Effective electron mass and elastic constant C11 of crystals that contain nitrogen

The numbers below are calculated, not measured. They give effective electron mass and elastic constant C11 for 7 crystals that contain nitrogen, from r2SCAN+rVV10 runs in the unnamed code.

| crystal | structure | electron mass (mₑ) | C11 (GPa) |
|---|---|---|---|
| YGaInN3 | P3m1 | 0.17 | 315 |
| YIn2N3 | P-3m1 | 0.15 | 342 |
| YAlInN3 | P3m1 | 0.47 | 343 |
| YGa2N3 | P-3m1 | 0.34 | 365 |
| YScInN3 | P3m1 | 0.49 | 367 |
| YSc2N3 | P-3m1 | 0.22 | 396 |
| BN | R3m | 0.49 | 934 |

Crystals with a larger effective electron mass mostly have a higher elastic constant C11 as well. It's a tendency, not a rule. YAlInN3 and YSc2N3 go against this. YAlInN3 has the larger effective electron mass of the two (0.47 mₑ against 0.22 mₑ), but its elastic constant C11 is lower: 343 GPa against 396 GPa. The 4 crystals that contain indium have a mean elastic constant C11 of 342 GPa. The others average 565 GPa. For elastic constant C11, BN is at the top with 934 GPa. YGaInN3 is at the bottom with 315 GPa. One caveat: some of these crystals exist only on paper. Whether all of them can be made is not shown by these calculations.